# How point defects in crystals that contain tantalum differ in density of states near the Fermi level, change in volume per atom and distance to the site's neighbours

The table below lists the density of states near the Fermi level, change in volume per atom and distance to the site's neighbours of 18 point defects in crystals that contain tantalum, all calculated with r2SCAN in the unnamed plane-wave code.

| crystal | crystal structure | defect | DOS within 0.4 eV of the Fermi level (states/eV per atom) | change in volume (%) | mean distance to neighbours (Å) |
|---|---|---|---|---|---|
| Ta | bcc | 3.12% Y | 1.26 | 1.169 | 2.9625 |
| Ta2NbWMo2 | Cmm2 | Sn-doped, cell of 24 atoms | 0.65 | 0.821 | 2.8309 |
| Ta2Si | I4/mcm | Pb-doped, cell of 24 atoms | 0.53 | 1.614 | 3.0730 |
| TaW2 | Fmmm | 6.25% Nb, −1.2% biaxial strain in the (001) plane | 0.51 | 0.214 | 2.9582 |
| TiTaSi2 | P-6m2 | Mo-doped, cell of 36 atoms | 0.46 | -0.390 | 2.7779 |
| TaW2C | R-3m | In-doped, cell of 28 atoms | 0.46 | 0.100 | 2.9798 |
| TaVC2 | R-3m | W-doped, cell of 28 atoms | 0.41 | -0.484 | 2.1873 |
| TiTa3C3 | R3m | 4.76% P | 0.39 | 1.656 | 2.3591 |
| TiTaSi4 | Amm2 | W-doped, cell of 30 atoms | 0.39 | 0.268 | 2.6559 |
| Ta2VC3 | Immm | Pb-doped, cell of 30 atoms | 0.37 | 2.742 | 2.3211 |
| Ta2SiGe | Imm2 | Ga-doped, cell of 32 atoms | 0.36 | 0.170 | 2.8682 |
| Ta4NbC4 | I4/m | B-doped, cell of 36 atoms | 0.34 | 0.570 | 2.2334 |
| Ta3Nb2C5 | R-3m | Al-doped, cell of 40 atoms | 0.30 | -0.666 | 2.1905 |
| Ta5NbC3 | Cm | 5% V | 0.28 | -0.769 | 2.0980 |
| TiTa3C4 | Pmmm | Sc-doped, cell of 32 atoms | 0.28 | 0.434 | 2.2601 |
| TaNbP2 | Cm | Ge-doped, cell of 36 atoms | 0.27 | 0.613 | 2.5887 |
| TaZnB4 | Pmmm | 6.25% C | 0.17 | -0.104 | 1.6481 |
| TaAgS3 | Cmcm | Mo-doped, cell of 30 atoms | 0.12 | -0.840 | 2.5421 |

Ta with 3.12% Y tops the list for density of states near the Fermi level with 1.26 states/eV per atom, while Mo-doped TaAgS3 comes last with 0.12 states/eV per atom. Where the density of states near the Fermi level is higher, the distance to the site's neighbours is mostly larger too. W-doped TaVC2 and Ge-doped TaNbP2 go against this tendency. W-doped TaVC2 has the higher density of states near the Fermi level (0.41 states/eV per atom against 0.27 states/eV per atom), yet its distance to the site's neighbours is smaller than that of Ge-doped TaNbP2: 2.1873 Å compared with 2.5887 Å. Al-doped Ta3Nb2C5 and Mo-doped TaAgS3 break the pattern too: Al-doped Ta3Nb2C5 has the higher density of states near the Fermi level of the two (0.30 states/eV per atom against 0.12 states/eV per atom), yet its distance to the site's neighbours of 2.1905 Å is smaller than the 2.5421 Å of Mo-doped TaAgS3.